### Calculated maximum gap near the Fermi level, maximum shift of a host atom and maximum atomic spin moment of rubidium vacancies

Listed below are the maximum gap near the Fermi level, maximum shift of a host atom and maximum atomic spin moment of 12 rubidium vacancies, as obtained from calculations at the r2SCAN level with VASP.

```
crystal,crystal structure,defect,max. gap near the Fermi level (eV),max. shift of a host atom (Å),max. spin moment of an atom (μB)
RbVBr3,P6_3/mmc,"Rb vacancy, cell of 29 atoms",1.4,0.074,2.532
RbNbO3,Amm2,"Rb vacancy, cell of 29 atoms",2.7,0.089,0.108
RbNiCl3,P6_3/mmc,"Rb vacancy, cell of 29 atoms",2.0,0.066,1.477
CsRbICl,P4mm,"Rb vacancy, cell of 31 atoms",4.7,0.753,0.116
CsRbPdCl6,F-43m,"Rb vacancy, cell of 35 atoms",1.5,0.080,0.040
RbBr,rock salt,"Rb vacancy, cell of 31 atoms",5.0,0.118,0.089
RbH,rock salt,"Rb vacancy, cell of 31 atoms",3.4,0.209,0.045
Rb3TaO8,I-42m,"Rb vacancy (12-fold site), cell of 23 atoms",3.8,0.116,0.113
Rb4TeS,R-3m,"Rb vacancy (4-fold site), cell of 23 atoms",2.2,0.260,0.139
Rb2PbCl6,Fm-3m,"Rb vacancy, cell of 35 atoms",1.5,0.079,0.035
Rb3NbO8,I-42m,"Rb vacancy (12-fold site), cell of 23 atoms",3.1,0.120,0.115
CsRbKCrF6,F-43m,"Rb vacancy, cell of 39 atoms",3.4,0.188,2.632
```

No clear relation between maximum atomic spin moment and maximum shift of a host atom is apparent in this table. With a maximum atomic spin moment of 2.632 μB, the Rb vacancy in CsRbKCrF6 stands at the top of the set. The Rb vacancy in Rb2PbCl6 stands at the bottom, with 0.035 μB. For the Rb vacancy in CsRbICl the maximum atomic spin moment is 0.116 μB, for the Rb vacancy in Rb3NbO8 it is 0.115 μB, practically the same. Their maximum shift of a host atom, however, is 0.753 Å and 0.120 Å respectively.